### Computed change in volume per atom, distance to the site's neighbours and substitution energy across a set of iron-doped crystals

Using UPET, the change in volume per atom, distance to the site's neighbours and substitution energy of the 10 iron-doped crystals collected in this table were computed with PET-OMat-S.

```
crystal     crystal structure                      defect  change in volume (%)  mean distance to neighbours (Å)  substitution energy (eV)
NiSi                    P2_13  Fe-doped, cell of 32 atoms                 -0.51                            2.374                      -0.6
Re2B                   I4/mcm  Fe-doped, cell of 24 atoms                 -1.34                            2.671                      -0.1
MnAl                   P4/mmm  Fe-doped, cell of 32 atoms                 -0.37                            2.652                       0.0
YGa5Co                 P4/mmm  Fe-doped, cell of 28 atoms                  0.10                            2.471                       0.4
CoPdIr2Si8               Cmmm  Fe-doped, cell of 24 atoms                 -2.19                            2.331                       0.5
Cu3AuSn4                P-3m1  Fe-doped, cell of 32 atoms                 -0.69                            2.669                       0.5
Ti3V2Ge3             P6_3/mcm  Fe-doped, cell of 32 atoms                 -0.51                            2.580                       0.8
Au5Sn                     R32  Fe-doped, cell of 24 atoms                 -1.08                            2.922                       0.8
V3Pt                    Pm-3n  Fe-doped, cell of 32 atoms                 -1.22                            2.612                       0.9
AlIn3P4                   R3m  Fe-doped, cell of 32 atoms                 -0.39                            2.402                       2.1
```

Within this set, the distance to the site's neighbours does not follow the change in volume per atom in any obvious way. The smallest change in volume per atom is found for Fe-doped CoPdIr2Si8 (-2.19 %), the largest change in volume per atom for Fe-doped YGa5Co (0.10 %). All defects are treated as neutral. Their energies are given for atoms exchanged with the pure elements.